**Computed effective hole mass and effective electron mass for crystals of space group Pm that contain sulfur**

The table below lists the calculated effective hole mass and effective electron mass of 11 crystals of space group Pm that contain sulfur. All values were obtained with PBEsol in VASP.

| crystal | hole mass (mₑ) | electron mass (mₑ) |
|---|---|---|
| Mg3Zn3TeSe3S2 | 0.42 | 0.16 |
| In4TeS3 | 0.38 | 0.30 |
| Cu2SeC2SN2 | 0.55 | 1.71 |
| Ag2SeC2SN2 | 0.60 | 0.50 |
| NaAgH2S2 | 0.85 | 0.27 |
| Mg2Zn2Te2SeS | 0.39 | 0.15 |
| ZnCd3Te2SeS | 0.15 | 0.06 |
| Au2SeC2SN2 | 0.93 | 1.21 |
| La8SeS7O4 | 0.94 | 0.65 |
| GaInSeS | 0.43 | 0.30 |
| Cu3AgSb4S8 | 1.33 | 0.61 |

There is a broad tendency for the effective hole mass to be larger in crystals whose effective electron mass is larger. Compare Cu2SeC2SN2 with Cu3AgSb4S8. The effective electron mass is larger for Cu2SeC2SN2 (1.71 mₑ against 0.61 mₑ), but the effective hole mass of Cu2SeC2SN2 is smaller (0.55 mₑ against 1.33 mₑ).

The same kind of exception also appears for In4TeS3 and Mg3Zn3TeSe3S2, where the larger effective electron mass belongs to In4TeS3 (0.30 mₑ against 0.16 mₑ) and yet the effective hole mass of In4TeS3 is smaller, at 0.38 mₑ compared with 0.42 mₑ for Mg3Zn3TeSe3S2. Of all the entries, Cu3AgSb4S8 reaches the largest effective hole mass, 1.33 mₑ, whereas ZnCd3Te2SeS shows the smallest, 0.15 mₑ. Of the entries, 4 crystals contain tellurium, and their mean effective hole mass is 0.34 mₑ, whereas the remaining crystals average 0.80 mₑ.